## Computed defect formation energy and maximum gap near the Fermi level for point defects in crystals that contain tungsten

The table lists the defect formation energy and maximum gap near the Fermi level of 11 point defects in crystals that contain tungsten. All values come from calculations with rev-vdW-DF2 in VASP.

| crystal | crystal structure | defect | defect formation energy (eV) | max. gap near the Fermi level (eV) |
|---|---|---|---|---|
| WS2 | P6_3/mmc | O interstitial, cell of 25 atoms | -0.062 | 0.864 |
| WSe2 | P6_3/mmc | Li interstitial, −4.5% biaxial strain in the (0001) plane, cell of 25 atoms | 0.080 | 0.856 |
| WMo3Te8 | P-6m2 | W-on-Mo antisite (site 1 of 2), cell of 36 atoms | 0.599 | 0.721 |
| WMoTe2Se2 | P3m1 | Te-on-Se antisite (next to 3 W), cell of 24 atoms | 0.727 | 0.667 |
| W2TeSe3 | C2/m | Se vacancy (site 3 of 3), cell of 23 atoms | 3.316 | 0.550 |
| W2Se3S | P3m1 | Se-on-W antisite (next to 3 S and 3 Se), cell of 24 atoms | 5.186 | 0.441 |
| W4Te3Se5 | Pm | Te vacancy (site 2 of 3), cell of 23 atoms | 2.617 | 0.421 |
| WMoTe4 | P-3m1 | Te interstitial, cell of 37 atoms | 1.969 | 0.395 |
| WTe2 | P6_3/mmc | Te vacancy, cell of 23 atoms | 2.836 | 0.245 |
| WMoSe3S | P3m1 | Mo interstitial, cell of 25 atoms | 2.743 | 0.224 |
| W2Te2SeS | P3m1 | Te-on-W antisite (next to 3 S and 3 Te), cell of 24 atoms | 3.931 | 0.212 |

The maximum gap near the Fermi level ranges from 0.212 eV for the Te-on-W antisite in W2Te2SeS to 0.864 eV for the O interstitial in WS2. A higher defect formation energy generally goes along with a smaller maximum gap near the Fermi level in this table, although the trend is not strict. The Se-on-W antisite in W2Se3S runs against this trend. Its defect formation energy is higher than that of the Mo interstitial in WMoSe3S (5.186 eV against 2.743 eV), yet its maximum gap near the Fermi level is larger (0.441 eV against 0.224 eV). Another exception appears with the Te interstitial in WMoTe4 and the Se vacancy in W2TeSe3. Although the Se vacancy in W2TeSe3 has the higher defect formation energy, 3.316 eV compared with 1.969 eV for the Te interstitial in WMoTe4, its maximum gap near the Fermi level of 0.550 eV is larger than that of the Te interstitial in WMoTe4, which is 0.395 eV.